### Crystals that contain scandium: volume per atom, effective electron mass and maximum zone-centre phonon frequency without LO shift

Listed here are 7 crystals that contain scandium with their volume per atom, effective electron mass and maximum zone-centre phonon frequency without LO shift. All values were calculated with PBEsol in the unnamed code.

```
crystal      structure  volume per atom (Å³)  electron mass (mₑ)  max. phonon at Γ, no LO shift (cm⁻¹)
ScAlIn2O6        P-6m2                11.844               0.274                                731.88
Sc2Ag2TeSe3       Fmm2                27.930               0.991                                272.57
ScCuTe2          I-42d                29.376               1.523                                237.02
Sc3InN4           Cmmm                11.506               0.277                                619.09
Ba2Sc3GaO8          P3                17.491               0.489                                875.08
Y2ScGaN4            Cm                12.567               0.298                                601.98
ScAuO2            R-3m                13.539               0.352                                661.55
```

Crystals with a larger volume per atom mostly have a larger effective electron mass as well. One case against the tendency: ScAlIn2O6, with a larger volume per atom than Sc3InN4 (11.844 Å³ against 11.506 Å³), has an effective electron mass of 0.274 mₑ, which is smaller than the 0.277 mₑ of Sc3InN4.